# Computed surface energy, density of states near the Fermi level, mean nearest-neighbour distance and work function for a set of films with (100) faces

We calculated the surface energy, density of states near the Fermi level, mean nearest-neighbour distance and work function of 8 films with (100) faces with RPBE as implemented in SIESTA 5.4.2, and the values are collected in the table.

| crystal | crystal structure | film | surface energy (J/m²) | DOS within 0.2 eV of the Fermi level (states/eV per atom) | mean nearest-neighbour distance (Å) | work function (eV) |
|---|---|---|---|---|---|---|
| WMoSi4(100) | C2/m | 7.8 Å | 2.30 | 0.6 | 2.5723 | 4.36 |
| NiSi(100) | Pnma | 7.7 Å | 2.03 | 0.6 | 2.3123 | 4.59 |
| Si2C(100) | Imm2 | 4.8 Å | 1.72 | 0.5 | 1.9558 | 5.06 |
| ZrNiGe2(100) | Pmn2_1 | 7.9 Å | 1.12 | 0.6 | 2.5386 | 3.80 |
| InNi2Sb(100) | Pmn2_1 | 5.7 Å | 1.07 | 0.7 | 2.5872 | 4.13 |
| HfWO4(100) | Cmmm | 10.2 Å | 0.81 | 0.5 | 1.9877 | 4.50 |
| CuAg2Sn(100) | Pmmn | 4.7 Å | 0.67 | 0.5 | 2.8670 | 4.10 |
| VMnO4(100) | Cmmm | 12.6 Å | 0.47 | 0.3 | 1.8512 | 6.26 |

On the whole, the mean nearest-neighbour distance and the work function moved in opposite directions: crystals whose mean nearest-neighbour distance was larger mostly had a smaller work function. The trend was broken by InNi2Sb(100) and ZrNiGe2(100): although the mean nearest-neighbour distance was larger for InNi2Sb(100) (2.5872 Å) than for ZrNiGe2(100) (2.5386 Å), the work function of InNi2Sb(100) was larger, at 4.13 eV against 3.80 eV. The mean work function was 4.17 eV among the 3 crystals that contain nickel and 4.86 eV among those that did not. Of the crystals in the table, VMnO4(100) had the largest work function (6.26 eV) and ZrNiGe2(100) the smallest work function (3.80 eV).